The table holds calculated band gaps. It covers 10 crystals of three elements. The method is rev-vdW-DF2, and the program is CP2K 2026.2. The input structures had been relaxed with PBEsol. The mean atomic mass follows directly from the formula of each crystal.

```
crystal          band gap (eV)  mean atomic mass (u)
AlBN2 (P-4m2)             3.11                  16.5
Al3GaO6 (R3)              4.78                  24.7
NaTaO3 (R3c)              2.83                  50.4
Si6Ge5Sn (P3m1)           0.00                  54.2
GaInP2 (I-42d)            1.04                  61.6
TaNb3C4 (Pm-3m)           0.00                  63.5
VWN2 (Imm2)               0.00                  65.7
TiTa2C3 (P-3m1)           0.00                  74.3
TaVSi (P3m1)              0.00                  86.7
Pb3SeS2 (P-3m1)           0.33                 127.4
```

The band gaps mostly run against the mean atomic masses. A crystal with a higher mean atomic mass usually has a smaller band gap. Pb3SeS2 and Si6Ge5Sn run against this tendency. The mean atomic mass of Pb3SeS2 is higher, at 127.4 u against 54.2 u. Yet its band gap is larger, at 0.33 eV against 0.00 eV.